Calculated mean nearest-neighbour distance, formation energy and density for crystals that contain zirconium

What this table holds is the mean nearest-neighbour distance, formation energy and density of 11 crystals that contain zirconium. None of it is measured: every value comes from PBEsol calculations run in VASP 6.6.1.

```
crystal,structure,mean nearest-neighbour distance (Å),formation energy (eV/atom),density (g/cm³)
Zr2TiO6,I4/mmm,2.1455,-3.2841,5.847
KSrZrNbO6,P4_2/mmc,2.1684,-3.0189,5.029
Mg2ZrSiO6,Pmm2,1.8487,-2.7236,3.694
SrZrS2F2,P4mm,2.4734,-2.5835,4.886
Sr2ZrOsO6,P4/mmm,2.1692,-2.5624,6.988
Zr3Ti5N4,Amm2,2.1084,-1.4161,5.864
Zr2HfC2N,P3m1,2.2838,-1.3414,8.979
Zr4AlGaC2,P-6m2,2.4599,-0.7579,5.989
ZrTa3Si4,Pmmm,2.6137,-0.3653,9.695
ZrTaZnPd,P4mm,2.7850,-0.1711,10.892
ZrSi6Ge2C5,R3m,2.0500,0.1101,4.067
```

Of all the crystals here, the density is highest for ZrTaZnPd (10.892 g/cm³) and lowest for Mg2ZrSiO6 (3.694 g/cm³). Looking across the table, a higher density tends to come with a larger mean nearest-neighbour distance. Compare Sr2ZrOsO6 with SrZrS2F2. The density is higher for Sr2ZrOsO6 (6.988 g/cm³ against 4.886 g/cm³), but the mean nearest-neighbour distance of Sr2ZrOsO6 is smaller (2.1692 Å against 2.4734 Å). Whether all of these crystals can be made is not something this kind of calculation shows, and some of them exist only on paper.